## Mean nearest-neighbour distance, maximum zone-centre phonon frequency without LO shift and density across crystals of two elements

The table holds calculated mean nearest-neighbour distance, maximum zone-centre phonon frequency without LO shift and density for 14 crystals of two elements. All runs used PET-MAD-S 1.6 in UPET.

```
crystal  structure  mean nearest-neighbour distance (Å)  max. phonon at Γ, no LO shift (cm⁻¹)  density (g/cm³)
Cu3W4       P6/mmm                                 2.50                                 349.1           15.758
Ta3Sb        Pm-3n                                 2.71                                 203.7           15.101
ReGe2       I4/mmm                                 2.68                                 243.6           12.379
MoC      rock salt                                 2.18                                 342.2            8.598
HfSi2         Fddd                                 2.63                                 348.8            8.123
Ga3In5        Pmmm                                 3.13                                 132.9            6.997
WO3        P-42_1m                                 1.78                                1031.1            6.915
LaSb     rock salt                                 3.27                                 112.4            6.167
V2N       I4_1/amd                                 1.93                                 726.8            6.093
Mg3Bi2       P-3m1                                 2.96                                 229.6            5.832
Al3Ag        P-6m2                                 2.82                                 318.7            4.820
Si9Ge5          Cm                                 2.37                                 490.6            3.476
TiS2        rutile                                 2.37                                 399.7            3.186
Li3Al       I4/mmm                                 2.85                                 408.9            1.168
```

For mean nearest-neighbour distance, the range runs from 1.78 Å for WO3 up to 3.27 Å for LaSb. I see a tendency for a higher maximum zone-centre phonon frequency without LO shift to go with a smaller mean nearest-neighbour distance. It is not without exceptions. I note an exception in Li3Al and MoC. The maximum zone-centre phonon frequency without LO shift is 408.9 cm⁻¹ for Li3Al and 342.2 cm⁻¹ for MoC, and the mean nearest-neighbour distance is 2.85 Å and 2.18 Å, so the mean nearest-neighbour distance of Li3Al is larger.